## Calculated band gap and effective hole mass of crystals that contain selenium

The table lists the calculated band gap and effective hole mass of 11 crystals that contain selenium, obtained with rSCAN in GPAW. The calculations use structures relaxed earlier with r2SCAN. Unlike the other quantities, the mean atomic mass is taken from the formula rather than calculated.

\begin{tabular}{lrrrr}
\hline
crystal & structure & band gap (eV) & mean atomic mass (u) & hole mass (mₑ) \\
\hline
Zn6TeSe3S2 & Pm & 1.4 & 68.4 & 0.34 \\
Zn7HgTe7Se & Pm & 1.0 & 101.9 & 0.27 \\
Mg2ZnCdSe4 & Cm & 2.0 & 67.8 & 0.39 \\
TaCu3SeS3 & R3m & 2.0 & 68.3 & 0.75 \\
LiScSe2 & I4\_1/amd & 1.2 & 52.5 & 0.40 \\
ZnIn2Te2Se2 & Fmm2 & 0.8 & 101.2 & 0.25 \\
Al2CuAsSe2 & I-4m2 & 1.1 & 58.4 & 0.44 \\
Ga2CdSe4 & I-4 & 1.9 & 81.1 & 0.36 \\
Al2CuPSe2 & I-4m2 & 1.3 & 51.1 & 0.54 \\
NbCu3Se2S2 & Cmm2 & 1.6 & 63.2 & 0.67 \\
Al4Cu2AsPSe4 & C222 & 1.2 & 54.7 & 0.49 \\
\hline
\end{tabular}

The effective hole mass ranges from 0.25 mₑ for ZnIn2Te2Se2 to 0.75 mₑ for TaCu3SeS3. Crystals with a higher mean atomic mass generally have a smaller effective hole mass. The tendency does not hold for TaCu3SeS3 and LiScSe2: the mean atomic mass of TaCu3SeS3 is higher (68.3 u against 52.5 u), while its effective hole mass is larger (0.75 mₑ against 0.40 mₑ). For the 5 crystals that contain copper, the mean effective hole mass is 0.58 mₑ, against 0.34 mₑ for the others.